**Table of density, band gap and mean nearest-neighbour distance for crystals of space group Imm2**

These are calculated values, not measured ones: density, band gap and mean nearest-neighbour distance for 15 crystals of space group Imm2, computed with rSCAN using VASP. The mean atomic mass follows from the formula alone and was not computed.

```
crystal      density (g/cm³)  mean atomic mass (u)  band gap (eV)  mean nearest-neighbour distance (Å)
P3N5                    3.65                 20.37            3.2                                 1.66
BaSrRu2O6               6.92                 52.31            0.0                                 2.11
ScAlInN3                5.85                 38.13            2.4                                 2.13
YAlInN3                 6.33                 45.45            1.8                                 2.17
BaSrZr2O6               5.82                 50.34            4.0                                 2.20
Hf3Ti2Nb2C7             9.38                 64.36            0.0                                 2.23
Ga7As2P3N2              5.00                 54.20            0.2                                 2.24
AlGa2P3                 3.54                 43.23            1.9                                 2.36
Al2GaAsP2               3.41                 43.43            1.8                                 2.39
SiGe                    3.90                 50.36            0.6                                 2.39
Zn5TeSeS3               4.79                 62.97            1.6                                 2.40
In7As2P3N2              5.53                 76.75            0.0                                 2.43
Al2GaSbP2               3.69                 51.23            1.1                                 2.43
GeSn                    5.48                 95.67            0.0                                 2.62
Hg5TeSeS3               7.58                130.57            0.0                                 2.63
```

The band gap and the mean atomic mass tend to move in opposite directions in this table. The trend breaks for BaSrZr2O6 and AlGa2P3. Although BaSrZr2O6 has the larger band gap of the two (4.0 eV and 1.9 eV), its mean atomic mass is higher, at 50.34 u against 43.23 u. The same happens with Zn5TeSeS3 and BaSrRu2O6. Although Zn5TeSeS3 has the larger band gap, 1.6 eV against 0.0 eV, its mean atomic mass of 62.97 u is higher than that of BaSrRu2O6, which is 52.31 u.